The Poisson's ratio, transverse speed of sound and mean nearest-neighbour distance of 13 crystals that contain oxygen are given below. Each value is a calculated result. The calculations used GFN1-xTB in tblite.

```
crystal            Poisson's ratio  transverse speed of sound (km/s)  mean nearest-neighbour distance (Å)
RuO2 (Pa-3)                  0.311                             3.239                                2.000
MgGa2O4 (R3m)                0.320                             3.017                                1.947
Ga8GeSnO16 (P-1)             0.302                             2.982                                1.860
IrRu3O8 (Cmmm)               0.326                             2.913                                1.908
MgGa2O4 (spinel)             0.337                             2.796                                2.008
ScGa3O6 (R3)                 0.344                             2.771                                1.888
MgZnGa4O8 (F-43m)            0.327                             2.694                                2.039
Ga4SnO8 (C2/m)               0.331                             2.661                                1.860
ScGa3O6 (R32)                0.372                             2.531                                1.886
MgGa4CdO8 (R3m)              0.349                             2.413                                1.968
ScGa3O6 (R-3)                0.404                             2.151                                1.887
AlGa3O6 (R3)                 0.417                             2.131                                1.931
Ga3InO6 (R3)                 0.417                             1.844                                1.925
```

The Poisson's ratio mostly falls as the transverse speed of sound grows. A few crystals may break this pattern. Compare MgGa2O4 (spinel) with MgZnGa4O8. The transverse speed of sound is higher for MgGa2O4 (spinel), at 2.796 km/s against 2.694 km/s. The Poisson's ratio of MgGa2O4 (spinel), 0.337, is nevertheless higher than that of MgZnGa4O8, 0.327. RuO2 has the highest transverse speed of sound in the table, at 3.239 km/s. Ga3InO6 has the lowest, at 1.844 km/s. Not all of these crystals are known to be makeable. Calculations like these cannot decide that. Some exist only on paper.